What follows is a table of 9 point defects in crystals that contain arsenic with their maximum gap near the Fermi level and maximum shift of a host atom. None of the values is measured. All were calculated at the r2SCAN level using VASP.

```
crystal      crystal structure                                                      defect  max. gap near the Fermi level (eV)  max. shift of a host atom (Å)
Al4As3P                   Pmm2                          As-on-P antisite, cell of 32 atoms                                1.69                           0.06
Ga3In3As5P                Pmm2         In vacancy (next to 2 As and 2 P), cell of 23 atoms                                0.28                           0.51
Al2Ga4As3P3                 Pm  Al-on-Ga antisite (next to 2 As and 2 P), cell of 24 atoms                                1.56                           0.01
Al3As2P                  I-4m2                           Li interstitial, cell of 31 atoms                                1.73                           0.06
GaInAsP                     Pm                  Ga vacancy (site 3 of 3), cell of 23 atoms                                0.69                           0.30
CaBe2As2                 P-3m1                           Ca interstitial, cell of 46 atoms                                0.80                           0.25
Al2InSbAs2                Imm2                            H interstitial, cell of 31 atoms                                0.97                           0.46
Al2GaAs3                  P3m1                  Al vacancy (site 2 of 2), cell of 23 atoms                                1.16                           0.13
AlAs               zinc blende                         Al-on-As antisite, cell of 54 atoms                                0.57                           0.10
```

If we compare the maximum shift of a host atom with the maximum gap near the Fermi level, the one generally rises as the other falls, though not in every case. The tendency does not always hold. For the H interstitial in Al2InSbAs2 the maximum shift of a host atom is 0.46 Å, for the Al-on-As antisite in AlAs it is 0.10 Å. The maximum gap near the Fermi level of the H interstitial in Al2InSbAs2 is 0.97 eV, which is larger than the 0.57 eV of the Al-on-As antisite in AlAs. Grouping by whether they contain aluminium, we find a mean maximum gap near the Fermi level of 1.28 eV for the 6 that do and 0.59 eV for those that do not.